Crystals with the spinel structure that contain nitrogen compared by band gap and lattice parameter a

Computed with PBEsol (VASP 6.6.1): band gap and lattice parameter a for 8 crystals with the spinel structure that contain nitrogen. Only the mean atomic mass is not a calculated value. It follows from the formula.

```
crystal	band gap (eV)	a (Å)	mean atomic mass (u)
Fe2GeN4	0.000	8.0004	34
SiSn2N4	1.506	8.6119	46
Zr2SiN4	0.000	8.6838	38
ZrSi2N4	3.025	8.2386	29
ZrHf2N4	0.671	9.0154	72
Hf2SiN4	0.000	8.6064	63
Ge2SiN4	1.650	8.0727	33
Si2GeN4	3.150	7.8957	26
```

Where the mean atomic mass is higher, the band gap is mostly smaller. SiSn2N4 and Fe2GeN4 go against this: SiSn2N4 has the higher mean atomic mass (46 u vs 34 u), yet its band gap is larger (1.506 eV vs 0.000 eV).

With PBEsol, calculated band gaps tend to come out below the measured values.